**Computed band gap and mean nearest-neighbour distance, films with (110) faces that contain sulfur**

This table holds band gap and mean nearest-neighbour distance of 16 films with (110) faces that contain sulfur, each computed with PBEsol using the unnamed plane-wave code.

| crystal | crystal structure | film | band gap (eV) | mean nearest-neighbour distance (Å) |
|---|---|---|---|---|
| PbS(110) | rock salt | 14.6 Å | 0.00 | 2.842 |
| W3SO5(110) | – | 10 Å, S at the surface | 0.00 | 2.002 |
| SiS2(110) | I-42d | 7.8 Å | 2.28 | 2.070 |
| Cu2SiS3(110) | Cmc2_1 | 10.9 Å | 1.04 | 2.149 |
| CdS(110) | zinc blende | 6.2 Å | 1.75 | 2.468 |
| Cd2SeS(110) | – | 8 Å, S at the surface | 0.37 | 2.574 |
| Pd4As4Se3S(110) | – | 9 Å, S at the surface | 0.00 | 2.389 |
| KBiS2(110) | P4/mmm | 8.9 Å | 0.00 | 2.820 |
| LaSO(110) | Cmce | 13.4 Å | 1.60 | 2.225 |
| BaTiS4(110) | C2/c | 12.7 Å | 1.29 | 2.305 |
| Sc6As2S(110) | C2/m | 3.5 Å | 0.00 | 2.560 |
| PaSO(110) | half-Heusler | 6.3 Å | 0.00 | 2.398 |
| PtS2(110) | Pa-3 | 10.3 Å | 0.00 | 2.294 |
| Ge3Se5S(110) | – | 7 Å, S at the surface | 0.00 | 2.384 |
| Ti9S4O14(110) | – | 12 Å, S at the surface | 0.00 | 1.944 |
| AgGaS2(110) | I-42d | 14.0 Å | 1.50 | 2.312 |

PbS(110) has the largest mean nearest-neighbour distance (2.842 Å), Ti9S4O14(110) the smallest (1.944 Å). Knowing the band gap of a crystal here says little about its mean nearest-neighbour distance.